You'll find 12 crystals of four elements listed below together with their elastic constant C13, elastic constant C33 and density, each calculated with SevenNet-l3i5 using SevenNet.

```
crystal      structure  C13 (GPa)  C33 (GPa)  density (g/cm³)
AlGa2InO6        P-3m1     117.03     289.81              5.7
KLaHf2Se6       P4/mmm      39.16     130.14              5.9
CoIrRu2Si8         R3m     158.60     295.79              6.5
BaCoNiAs2        I-4m2      49.39      69.46              6.6
MgZn4Cd3O8        R-3m     107.47     232.46              6.8
YCo3NiB         P6/mmm     123.94     274.36              7.5
YScBi2O6          P3m1     101.78     161.70              7.6
Zr3CuPd3Si2      P-62m     134.01     195.90              7.8
TiMo3CN3          P3m1     170.72     660.56              7.9
HfTiCrN3          P3m1     153.33     226.13              8.9
Co2NiIrGe2       P-4m2     141.48     311.20             10.8
FeCoNi3Pt3       P-4m2     230.64     300.19             14.3
```

On the whole, crystals with a higher elastic constant C13 also have a higher elastic constant C33, though not without exceptions. Take HfTiCrN3 and AlGa2InO6, which do not fit: the elastic constant C13 of HfTiCrN3 is higher (153.33 GPa, against 117.03 GPa for AlGa2InO6), whilst its elastic constant C33 is lower (226.13 GPa, against 289.81 GPa). The elastic constant C13 ranges from 39.16 GPa for KLaHf2Se6 up to 230.64 GPa for FeCoNi3Pt3.